**Computed mean nearest-neighbour distance and formation energy for crystals that contain cadmium**

The table below lists the mean nearest-neighbour distance and formation energy of 11 crystals that contain cadmium. I calculated all values with PET-OMat-S in UPET 0.3.1.

```
crystal            mean nearest-neighbour distance (Å)  formation energy (eV/atom)
CdPb3Se4 (Pm-3m)                                3.0599                       −0.51
CdSn2Te2Se (P3m1)                               2.9964                       −0.34
YCdPt (I4mm)                                    2.9523                       −0.76
CaCdPt2 (Heusler)                               2.9297                       −0.53
MgCd4Te2Se3 (R3m)                               2.7136                       −0.65
Cd8Te3Se4S (P3m1)                               2.7078                       −0.54
CdCo2Ge (Heusler)                               2.6042                        0.18
Cd4SeS3 (Pm)                                    2.5832                       −0.64
Cd5Hg2S7 (R3m)                                  2.5737                       −0.50
ZnCd3N (Pm-3m)                                  2.5111                        0.48
CrAlCdS4 (Imma)                                 2.4441                       −0.84
```

I looked for a connection between the mean nearest-neighbour distance and the formation energy but see none that is clear.